Point defects in crystals that contain lithium and their substitution energy and gap between filled and empty levels

The table below lists 6 point defects in crystals that contain lithium with their substitution energy and gap between filled and empty levels. All values were calculated with PBEsol in ABINIT 10.8.3.

| crystal | crystal structure | defect | substitution energy (eV) | gap between filled and empty levels (eV) |
|---|---|---|---|---|
| Li2TaNbO6 | R3 | Hg-doped, cell of 40 atoms | 5.601 | 0.00 |
| Li2SiO3 | Cmc2_1 | Ge-doped, cell of 36 atoms | 3.550 | 4.69 |
| LiF | rock salt | Na-doped, cell of 32 atoms | 0.994 | 8.73 |
| LiRuN | P6_3mc | Os-doped, +1.6% biaxial strain in the (0001) plane, cell of 24 atoms | 0.727 | 0.29 |
| Li2HfMoO6 | R3 | Nb-doped, cell of 40 atoms | -0.397 | 0.00 |
| Li6BrCl5 | P2/m | F-doped, cell of 24 atoms | -1.526 | 4.70 |

Sorting by gap between filled and empty levels does not bring any clear order into substitution energy for this set. Averaged over the 3 crystals that contain oxygen, the gap between filled and empty levels is 1.56 eV, compared with 4.57 eV for the rest. Compare Ge-doped Li2SiO3 and F-doped Li6BrCl5. Their gap between filled and empty levels is close (4.69 eV versus 4.70 eV), while their substitution energy is not (3.550 eV versus -1.526 eV). We consider neutral defects only, with energies for atoms exchanged with the pure elements.